Crystals that contain hydrogen: density and volume per atom

For 14 crystals that contain hydrogen, the density and volume per atom were calculated at the PBE level using VASP. The results are collected in the following table. PBE usually gives volumes slightly larger than measured, and therefore densities slightly too low.

\begin{tabular}{lrrr}
\hline
crystal & structure & density (g/cm³) & volume per atom (Å³) \\
\hline
NaH4 & Amm2 & 0.97 & 9.23 \\
BeH & P6\_3/mmc & 1.35 & 6.15 \\
Mg2H3 & P6/mmm & 1.52 & 11.26 \\
Cs3H & I4/mmm & 1.99 & 83.49 \\
Al2H & I4/mcm & 2.53 & 12.01 \\
Sc6H & Cmmm & 3.07 & 20.91 \\
TiH2 & I4/mmm & 3.84 & 7.19 \\
MgZr2H6 & P-3m1 & 4.41 & 8.90 \\
Cu2H3 & P4/mmm & 5.01 & 8.62 \\
TaH3Br2 & R-3m & 7.93 & 11.99 \\
Cu2H & R-3m & 7.96 & 8.91 \\
Pb4H & P6/mmm & 8.52 & 32.34 \\
LuH3 & Cu3Au type & 8.80 & 8.40 \\
Mo3H & I-4m2 & 9.50 & 12.62 \\
\hline
\end{tabular}

Of all entries, Mo3H has the highest density (9.50 g/cm³) and NaH4 the lowest (0.97 g/cm³). The volume per atom and the density show no clear relation in this table. The density is the mean atomic mass divided by the volume per atom. With the mass in u and the volume in Å³, multiplying by 1.6605 gives the density in g/cm³. MgZr2H6 and Cu2H have nearly the same volume per atom, 8.90 Å³ and 8.91 Å³, but clearly different densities: 4.41 g/cm³ and 7.96 g/cm³.